In this example, 13 crystals of space group Cm that contain sulfur are compared. Their effective electron mass and band gap were calculated with SCAN, using VASP. The crystal structures used here had been relaxed beforehand with a different method, r2SCAN. The mean atomic mass in the table is not a result of the calculations. It follows directly from the formula.

| crystal | mean atomic mass (u) | electron mass (mₑ) | band gap (eV) |
|---|---|---|---|
| Cd7Te5SeS | 109.7 | 0.08 | 0.75 |
| Zn7Te5SeS | 86.2 | 0.11 | 1.33 |
| Cd3SeS2 | 80.1 | 0.13 | 1.24 |
| Ge3Sb2Te3Se2S | 94.0 | 0.14 | 0.42 |
| Zn2Cd3HgS6 | 71.7 | 0.14 | 1.26 |
| Zn5HgSe2S4 | 67.8 | 0.15 | 1.26 |
| Zn3SeS2 | 56.5 | 0.17 | 2.22 |
| Mg7Te5SeS | 65.7 | 0.22 | 2.65 |
| Mg2SeS | 39.9 | 0.25 | 3.57 |
| Si2Sn2SO7 | 36.5 | 0.33 | 1.43 |
| TiSn3Se4S4 | 70.7 | 0.49 | 0.33 |
| ZrSi2SnSO7 | 34.2 | 0.57 | 2.23 |
| Zr2Si2SO7 | 31.9 | 1.85 | 3.27 |

As a rule, crystals with a higher mean atomic mass are seen to have a smaller effective electron mass, although there are exceptions. The trend does not hold everywhere. Compared with Zn3SeS2, TiSn3Se4S4 has a higher mean atomic mass (70.7 u against 56.5 u), but its effective electron mass is larger (0.49 mₑ against 0.17 mₑ). The effective electron mass ranges from 0.08 mₑ for Cd7Te5SeS to 1.85 mₑ for Zr2Si2SO7.